**Table of substitution energy, change in volume per atom and distance to the site's neighbours for point defects in crystals that contain tantalum**

This table gives substitution energy, change in volume per atom and distance to the site's neighbours for 14 point defects in crystals that contain tantalum. The values are not measured. They were calculated with MACE-MPA-0, using MACE.

```
crystal     crystal structure                      defect  substitution energy (eV)  change in volume (%)  mean distance to neighbours (Å)
Mg2TaN3                  C2/m  Sn-doped, cell of 36 atoms                       4.8                 1.798                           2.2024
TaRu3              Cu3Au type   V-doped, cell of 32 atoms                       0.3                -0.880                           2.7037
Ta2O5                    Cmmm  As-doped, cell of 28 atoms                       6.9                 4.922                           2.4299
Na2Ta4O11                R-3c  Ag-doped, cell of 34 atoms                       3.3                 0.320                           2.6625
HfTaC2                   R-3m   Y-doped, cell of 28 atoms                       1.8                 1.715                           2.3868
Ta5W4Mo                P4/mmm  Mn-doped, cell of 40 atoms                       0.9                -0.876                           2.7651
TaNb3Al12                P2/m  Ni-doped, cell of 32 atoms                       0.9                -0.229                           2.7715
Ta2VC3                   Immm  Mo-doped, cell of 30 atoms                       1.3                -0.308                           2.2046
ScTaN2               P6_3/mmc   P-doped, cell of 32 atoms                       3.6                 2.690                           2.3632
TaCo2             cubic Laves  Rh-doped, cell of 24 atoms                      -0.1                 1.412                           2.4596
Ta3NbC4                 P-6m2   O-doped, cell of 32 atoms                      -2.1                -0.335                           2.2100
Ta2Ni                  I4/mcm  Mn-doped, cell of 24 atoms                       0.5                 0.374                           2.5901
TiTaNbC3                 P3m1   V-doped, cell of 24 atoms                       0.4                -1.603                           2.1696
Sr3Hf2TaO9             P4/mmm  Cl-doped, cell of 30 atoms                       4.6                 3.847                           2.4330
```

As a rule of thumb for this table, the larger the change in volume per atom, the higher the substitution energy. Not every pair of crystals follows it. Rh-doped TaCo2 and Mn-doped Ta5W4Mo do not follow this tendency. Rh-doped TaCo2 has the larger change in volume per atom (1.412 % against -0.876 %), but its substitution energy is lower (-0.1 eV against 0.9 eV). For the 3 crystals that contain oxygen, the mean change in volume per atom is 3.030 %, compared with 0.342 % for the others.